## Calculated outward shift of the neighbours, maximum shift of a host atom and defect formation energy of point defects in crystals that contain aluminium

This table lists 8 point defects in crystals that contain aluminium together with their outward shift of the neighbours, maximum shift of a host atom and defect formation energy, each computed with PBEsol as implemented in GPAW 26.7.0.

| crystal | crystal structure | defect | mean outward shift of neighbours (Å) | max. shift of a host atom (Å) | defect formation energy (eV) |
|---|---|---|---|---|---|
| Al2SbAs | P-4m2 | As vacancy, cell of 31 atoms | -0.3 | 0.53 | 3.607 |
| AlAs | I-4m2 | As vacancy, −1% biaxial strain in the (001) plane, cell of 31 atoms | -0.3 | 0.42 | 2.848 |
| AlIn5P6 | Cm | In vacancy (site 2 of 5), cell of 23 atoms | -0.2 | 0.31 | 4.163 |
| NaAlSi2O6 | C2/c | Si vacancy, cell of 39 atoms | 0.0 | 0.28 | 15.183 |
| AlInP2 | R3m | P-on-In antisite, cell of 28 atoms | -0.1 | 0.23 | 1.747 |
| GaAlAs2 | P2/m | As-on-Ga antisite, cell of 32 atoms | 0.1 | 0.21 | 1.468 |
| AlGa2As3 | Cmc2_1 | Al-on-As antisite (next to 1 Al and 3 Ga), cell of 24 atoms | 0.0 | 0.14 | 2.642 |
| TiTaAl2 | Pmmm | Ti vacancy, cell of 31 atoms | 0.0 | 0.04 | 2.108 |

In broad terms, the outward shift of the neighbours tends to be smaller where the maximum shift of a host atom is larger. Comparing the As-on-Ga antisite in GaAlAs2 with the Ti vacancy in TiTaAl2 illustrates a departure from the trend. With a maximum shift of a host atom of 0.21 Å against 0.04 Å, the As-on-Ga antisite in GaAlAs2 might be expected to follow the pattern, yet its outward shift of the neighbours of 0.1 Å is larger than the 0.0 Å found for the Ti vacancy in TiTaAl2.

The defects considered are neutral, with formation energies referenced to exchange of atoms with the elemental phases.